## Data brief: density and mean nearest-neighbour distance of crystals that contain aluminium

Calculated values of density and mean nearest-neighbour distance are given for 15 crystals that contain aluminium. The calculations used MACE-MPA-0 in MACE.

| crystal | density (g/cm³) | mean nearest-neighbour distance (Å) |
|---|---|---|
| Al3GaP4 (P-43m) | 2.746 | 2.3790 |
| Al5Cu (R-3c) | 3.516 | 2.7675 |
| AlGa2InP4 (Amm2) | 3.767 | 2.4081 |
| Al2Ga4SbP5 (Cm) | 3.811 | 2.3973 |
| MgZrAl2O6 (Imm2) | 4.477 | 1.9234 |
| Ti2Al5Ru (P4/mmm) | 4.481 | 2.6988 |
| AlCo2O4 (spinel) | 4.888 | 1.8820 |
| Al2Fe (I4/mmm) | 4.889 | 2.4657 |
| Al6WO12 (R-3) | 5.032 | 1.8938 |
| Al2GaInO6 (R3) | 5.569 | 1.9219 |
| ScNbAl2Sb2 (Amm2) | 6.016 | 2.8302 |
| ThAl3 (P6_3/mmc) | 6.182 | 2.8514 |
| EuAl3Pt (I4mm) | 7.054 | 2.6297 |
| LuAlO3 (R32) | 7.463 | 2.0048 |
| TaAl5Rh4 (P4/mmm) | 8.547 | 2.6138 |

The largest mean nearest-neighbour distance belongs to ThAl3 and the smallest mean nearest-neighbour distance to AlCo2O4. In this table the mean nearest-neighbour distance and the density show no clear relation.